Calculated density and mean nearest-neighbour distance, crystals that contain arsenic

The table covers 12 crystals that contain arsenic. Their density and mean nearest-neighbour distance were not measured but calculated, using MS-B86bl as implemented in VASP. No calculation was needed for the mean atomic mass, which followed from the formula.

| crystal | structure | mean atomic mass (u) | density (g/cm³) | mean nearest-neighbour distance (Å) |
|---|---|---|---|---|
| InAs | NiAs type | 95 | 6.723 | 2.86 |
| InAs | rock salt | 95 | 6.816 | 2.85 |
| GaAs | rock salt | 72 | 6.415 | 2.66 |
| WAs2 | C2/m | 111 | 10.994 | 2.54 |
| MgSiAs2 | I-42d | 51 | 3.509 | 2.44 |
| ZnSiAs2 | I-42d | 61 | 4.636 | 2.40 |
| ZnSiAsP | I2_12_12_1 | 50 | 4.058 | 2.33 |
| Ga4As3N | P-43m | 65 | 5.420 | 2.21 |
| Ga2AsN | P-4m2 | 57 | 5.685 | 2.15 |
| BAs | wurtzite | 43 | 5.129 | 2.08 |
| Ga4AsN3 | P-43m | 49 | 5.832 | 2.07 |
| B4As3P | Cm | 37 | 4.658 | 2.02 |

Of all entries, InAs (NiAs type) had the largest mean nearest-neighbour distance, at 2.86 Å, and B4As3P the smallest, at 2.02 Å. In most pairs of crystals, the one with the larger mean nearest-neighbour distance also had the higher mean atomic mass.

An example that did not follow was MgSiAs2 against Ga4As3N. The mean nearest-neighbour distance was 2.44 Å for MgSiAs2 and 2.21 Å for Ga4As3N, yet the mean atomic mass of MgSiAs2 (51 u) was lower than that of Ga4As3N (65 u). Likewise, ZnSiAsP had a larger mean nearest-neighbour distance than Ga2AsN, 2.33 Å compared with 2.15 Å. Its mean atomic mass, at 50 u, was nevertheless lower than the 57 u recorded for Ga2AsN.